For 8 crystals of space group P4/nmm that contain antimony, the lattice parameter a and elastic constant C13 were calculated with PET-OMat-S using UPET, and the values are given below.

```
crystal    a (Å)  C13 (GPa)
KMgSb     4.8510      12.57
NaMgSb    4.6666      15.33
NaHgSb    4.8454      19.15
NaPbSb    5.1140      20.50
LiMgSb    4.2482      24.12
MgScBiSb  4.4173      27.21
LaPdSb2   4.5281      46.84
CuAuSb    4.2608      89.88
```

Crystals with a larger lattice parameter a tend to have a lower elastic constant C13. Against the trend, a larger lattice parameter a is found for NaPbSb than for NaMgSb (5.1140 Å and 4.6666 Å), whereas the elastic constant C13 of NaPbSb is higher: 20.50 GPa, compared with 15.33 GPa. A deviation of the same kind is observed for LaPdSb2 relative to LiMgSb. The lattice parameter a of LaPdSb2 is larger, at 4.5281 Å against 4.2482 Å, but a higher elastic constant C13 is obtained for it (46.84 GPa against 24.12 GPa).